Volume per atom, shear modulus and bulk modulus across crystals of space group P4mm

Here are 10 crystals of space group P4mm with their volume per atom, shear modulus and bulk modulus. These values come from MACE-MPA-0 calculations run in MACE 0.3.16.

| crystal | volume per atom (Å³) | shear modulus (GPa) | bulk modulus (GPa) |
|---|---|---|---|
| FeBiSO2 | 16.79 | 39 | 113.6 |
| CoIr2RuSi8 | 14.85 | 22 | 166.2 |
| Mn2AlGaGe2 | 14.85 | 52 | 100.0 |
| TiAlCu2 | 13.95 | 51 | 127.0 |
| MnCdCoSi | 13.71 | 61 | 110.9 |
| NiPtRu2 | 13.70 | 126 | 229.2 |
| Zn3FeNi3Ge | 12.65 | 42 | 122.5 |
| Ga2Fe3Co3Rh2 | 12.64 | 88 | 192.1 |
| Zr2HfCrN4 | 11.41 | 114 | 251.6 |
| ZrTi2TaN4 | 10.70 | 111 | 263.8 |

Of all the entries, ZrTi2TaN4 has the smallest volume per atom (10.70 Å³), while FeBiSO2 has the largest (16.79 Å³). There is a general tendency for the bulk modulus to be lower when the volume per atom is larger, but it is a tendency, not a strict rule. For CoIr2RuSi8 and MnCdCoSi, the volume per atom is 14.85 Å³ and 13.71 Å³, and the bulk modulus is 166.2 GPa and 110.9 GPa. Here the crystal with the larger volume per atom has the higher bulk modulus, against the tendency. Zn3FeNi3Ge and Ga2Fe3Co3Rh2 have nearly the same volume per atom (12.65 Å³ and 12.64 Å³), but their bulk modulus differs clearly: 122.5 GPa against 192.1 GPa.